## Computed formation energy, volume per atom and maximum atomic spin moment for a set of crystals that contain silver

The following table reports calculated formation energy, volume per atom and maximum atomic spin moment for 14 crystals that contain silver, obtained with PBE+U in VASP. The mean atomic mass listed in the table is not a calculated quantity but follows directly from the chemical formula.

```
crystal             formation energy (eV/atom)  volume per atom (Å³)  mean atomic mass (u)  max. spin moment of an atom (μB)
VAg3O3 (I-43m)                           -0.92                 21.07                 60.36                               0.0
VAgO3 (Cm)                               -1.74                 13.14                 41.36                               0.0
V4Ni3AgO12 (C2/m)                        -1.82                 10.19                 33.99                               1.8
RbNiAgO2 (Cccm)                          -0.85                 16.74                 56.81                               1.8
ScNiAg2F7 (Imma)                         -2.64                 14.46                 41.12                               1.8
CaCrAgF6 (P-31c)                         -3.04                 14.80                 34.88                               2.9
Li2CrAgF6 (P2_1/c)                       -2.75                 12.27                 28.77                               2.9
MnCo3Ag3O8 (R-3m)                        -1.10                 11.26                 45.56                               3.2
YMnAgO4 (Pbcm)                           -2.19                 12.57                 45.10                               3.2
Mn3ZnAg2O8 (R-3m)                        -1.47                 11.85                 40.99                               3.4
ScFeAg2F7 (Imma)                         -2.71                 15.02                 40.87                               3.8
MnAg3O3 (P4_2/mnm)                       -0.79                 14.49                 60.94                               3.8
MnAgMo2O8 (P2/c)                         -1.80                 12.37                 40.23                               3.9
Al3Fe2AgO8 (R3m)                         -2.36                 10.62                 30.61                               4.2
```

The mean atomic mass and the formation energy are positively correlated: where the mean atomic mass is higher, the formation energy is usually higher too. Comparing ScNiAg2F7 and V4Ni3AgO12 shows a deviation from this behaviour, since ScNiAg2F7 combines a higher mean atomic mass (41.12 u against 33.99 u) with a formation energy that is lower (-2.64 eV/atom against -1.82 eV/atom). A further exception concerns YMnAgO4 and Mn3ZnAg2O8: YMnAgO4 has the higher mean atomic mass (45.10 u against 40.99 u), yet its formation energy of -2.19 eV/atom is lower than the -1.47 eV/atom found for Mn3ZnAg2O8.